With PBE0 in PySCF 2.15.1, the band gaps were calculated for 9 crystals that contain bromine. The table collects the results. Before these calculations, the crystal structures had been relaxed with r2SCAN. Mean atomic masses are derived from the formulas and do not come from the calculations.

```
crystal          structure  band gap (eV)  mean atomic mass (u)
LiBr           zinc blende          6.747                  43.4
CuBr           zinc blende          2.098                  71.7
KAgBr2               P-3m1          3.752                  76.7
CsCaBr3   cubic perovskite          6.401                  82.5
AgBr           zinc blende          2.611                  93.9
AgBr             rock salt          2.199                  93.9
LaBr3               P6_3/m          5.381                  94.7
K2PtI3Br              Amm2          2.888                 104.8
BiBr3               P6_3/m          4.192                 112.2
```

Between band gap and mean atomic mass there is no evident trend across the listed crystals. At the top end of the band gap range stands LiBr with 6.747 eV. The bottom end is CuBr with 2.098 eV.